**Calculated Young's modulus, mean nearest-neighbour distance and elastic constant C12 of crystals that contain cobalt**

The table below gives the Young's modulus, mean nearest-neighbour distance and elastic constant C12 of 7 crystals that contain cobalt. All values come from EAM calculations carried out in LAMMPS 22 Jul 2025.

```
crystal,Young's modulus (GPa),mean nearest-neighbour distance (Å),C12 (GPa)
Fe8Co7Pt (P4/mmm),192.02,2.4522,181.71
CoNiCu (I4mm),184.61,2.4926,64.73
Fe2CoNi5 (P4/mmm),177.07,2.5037,56.39
CoNi2Pt (P4mm),164.07,2.4947,120.89
Co9Cu5 (P3m1),163.33,2.5084,131.45
Ti2Co3Ag (R-3m),136.89,2.5999,121.61
Co2Cu2Ag (R-3m),99.97,2.5340,100.70
```

Fe8Co7Pt shows the highest Young's modulus in the table (192.02 GPa), while Co2Cu2Ag shows the lowest (99.97 GPa). Crystals with a higher Young's modulus mostly have a smaller mean nearest-neighbour distance. Compare Fe2CoNi5 with CoNi2Pt. The Young's modulus of Fe2CoNi5 is higher (177.07 GPa against 164.07 GPa), while its mean nearest-neighbour distance is larger (2.5037 Å against 2.4947 Å). Averaged over the 3 crystals that contain nickel, the Young's modulus is 175.25 GPa. For the rest of the table it is 148.05 GPa.